A table of defect formation energy and density of states near the Fermi level for point defects in crystals that contain silicon

Here are 12 point defects in crystals that contain silicon, each with its defect formation energy and density of states near the Fermi level as calculated with PBE in VASP 6.6.1.

```
crystal,crystal structure,defect,defect formation energy (eV),DOS within 0.4 eV of the Fermi level (states/eV per atom)
CoNi3Si8,Pm-3m,"Si interstitial, cell of 25 atoms",4.237,0.30
Ta3NbSi4C8,P3m1,"Ta vacancy (site 1 of 3), cell of 47 atoms",4.202,0.26
ZrNiRuSi2,I-4m2,"Si vacancy, cell of 24 atoms",2.915,0.61
NiPdSi2,Pmn2_1,"Si-on-Ni antisite, cell of 32 atoms",2.490,0.35
W3Si4Ge2,Fmm2,"Si vacancy (next to 2 Ge, 3 Si and 5 W), cell of 26 atoms",2.117,0.35
PdPt3Si4,Pm,"Pd vacancy, cell of 31 atoms",1.629,0.27
Si3Sn,P-6m2,"Si vacancy (next to 1 Si and 3 Sn), cell of 31 atoms",1.036,0.20
Si4Ge3C,Amm2,"C vacancy, cell of 31 atoms",0.491,0.25
SiGe4Sn3,P-43m,"Si-on-Sn antisite, cell of 32 atoms",0.139,0.07
Si4Ge4SnC,Cm,"Si-on-Ge antisite (site 2 of 4), cell of 30 atoms",0.001,0.11
Si3Ge4Sn,R3m,"Si-on-Sn antisite, cell of 32 atoms",-0.300,0.06
Ni3IrSi2Ge2,I4mm,"Si-on-Ge antisite (6-fold site), cell of 32 atoms",-0.589,0.24
```

The density of states near the Fermi level is highest for the Si vacancy in ZrNiRuSi2 (0.61 states/eV per atom) and lowest for the Si-on-Sn antisite in Si3Ge4Sn (0.06 states/eV per atom). The defect formation energy mostly goes up with the density of states near the Fermi level.

The Si vacancy in W3Si4Ge2 and the Ta vacancy in Ta3NbSi4C8 are an exception. The Si vacancy in W3Si4Ge2 has a higher density of states near the Fermi level than the Ta vacancy in Ta3NbSi4C8 (0.35 states/eV per atom and 0.26 states/eV per atom), but a lower defect formation energy (2.117 eV and 4.202 eV). In the table, 4 crystals contain tin. Their mean density of states near the Fermi level is 0.11 states/eV per atom, compared with 0.33 states/eV per atom for the rest.

All defects here are neutral, and their energies assume atoms are exchanged with the pure elements.